# Computed values of density of states near the Fermi level and formation energy for crystals of space group C2/m that contain silver

In the following table I have gathered the density of states near the Fermi level and formation energy of 15 crystals of space group C2/m that contain silver, which were obtained from PBE calculations carried out in GPAW 26.7.0. Unlike the other columns, the mean atomic mass was not calculated but taken from the formula of each crystal.

```
crystal     DOS within 0.2 eV of the Fermi level (states/eV per atom)  mean atomic mass (u)  formation energy (eV/atom)
Ag2SnPbS4                                                        0.23                    84                       −0.26
AgAu5                                                            0.27                   182                       −0.03
Li2Ag5                                                           0.29                    79                       −0.11
Al3Ag2                                                           0.30                    59                       −0.01
InAg                                                             0.33                   111                        0.01
Al5Ag                                                            0.34                    40                       −0.01
MgAg2SnSe4                                                       0.34                    84                       −0.44
Al3Ag                                                            0.35                    47                       −0.01
In2Ag3Ge2                                                        0.39                   100                        0.12
InAgSn2                                                          0.44                   115                        0.06
NiAg2Hg                                                          0.46                   119                        0.15
Hf4InAg                                                          0.53                   156                       −0.14
Co2Cu4Ag                                                         0.79                    69                        0.19
CoCu2Ag                                                          0.86                    73                        0.25
Ni5Ag2                                                           1.40                    73                        0.20
```

The formation energy and the density of states near the Fermi level appear to be linked, since a higher formation energy generally comes with a higher density of states near the Fermi level in this set. One exception can be seen when comparing InAg with Hf4InAg. Although InAg has the higher formation energy (0.01 eV/atom against −0.14 eV/atom), its density of states near the Fermi level of 0.33 states/eV per atom is lower than that of Hf4InAg, which is 0.53 states/eV per atom. Of all the crystals in the table, CoCu2Ag has the highest formation energy at 0.25 eV/atom, while MgAg2SnSe4 has the lowest formation energy at −0.44 eV/atom. A mean formation energy of −0.21 eV/atom is found for the 3 crystals that contain tin, against 0.05 eV/atom for all the others.